**Maximum atomic spin moment and gap between filled and empty levels for a set of point defects in crystals that contain magnesium**

For 7 point defects in crystals that contain magnesium, the table gives maximum atomic spin moment and gap between filled and empty levels as calculated with B3LYP in VASP. All structures had first been relaxed, using r2SCAN.

<table>
<tr><th>crystal</th><th>crystal structure</th><th>defect</th><th>max. spin moment of an atom (μB)</th><th>gap between filled and empty levels (eV)</th></tr>
<tr><td>KMgF3</td><td>cubic perovskite</td><td>F vacancy, cell of 39 atoms</td><td>0.0</td><td>2.361</td></tr>
<tr><td>MgTe</td><td>wurtzite</td><td>In-doped, cell of 36 atoms</td><td>0.2</td><td>0.800</td></tr>
<tr><td>Mg3ZnO4</td><td>Cmmm</td><td>Mg vacancy (site 1 of 2), cell of 31 atoms</td><td>0.3</td><td>0.000</td></tr>
<tr><td>Mg2SeS</td><td>P-4m2</td><td>P-doped, cell of 32 atoms</td><td>0.3</td><td>0.000</td></tr>
<tr><td>Mg4SiSnO8</td><td>F-43m</td><td>Mg vacancy, cell of 27 atoms</td><td>0.5</td><td>1.027</td></tr>
<tr><td>Mg4HfTiO8</td><td>P222_1</td><td>Mg vacancy (site 2 of 3), cell of 27 atoms</td><td>0.5</td><td>0.000</td></tr>
<tr><td>MgCr2O4</td><td>spinel</td><td>25% Mn</td><td>3.7</td><td>2.408</td></tr>
</table>

In this table, maximum atomic spin moment and gap between filled and empty levels show no clear relation.